Using AM05 calculations run in SIESTA 5.4.2, the elastic constant C13 and effective electron mass were determined for 7 crystals of space group P3m1. The results are shown below.

| crystal | C13 (GPa) | electron mass (mₑ) |
|---|---|---|
| MgZnO2 | 99.2 | 0.3 |
| TiHgN2 | 89.9 | 0.4 |
| MgCdO2 | 84.2 | 0.2 |
| ZnSiN2 | 82.0 | 0.2 |
| Zn6Se5S | 47.9 | 0.1 |
| Zn2HgS3 | 43.6 | 0.1 |
| Zn2TeSe | 39.1 | 0.1 |

Sorting the crystals by elastic constant C13 reveals a general tendency for the effective electron mass to be larger where the elastic constant C13 is higher. A counterexample is provided by MgZnO2, whose elastic constant C13 of 99.2 GPa is higher than the 89.9 GPa of TiHgN2, while its effective electron mass of 0.3 mₑ is smaller than that of TiHgN2, which is 0.4 mₑ. The two ends of the range in elastic constant C13 are marked by MgZnO2, with 99.2 GPa, and by Zn2TeSe, with 39.1 GPa.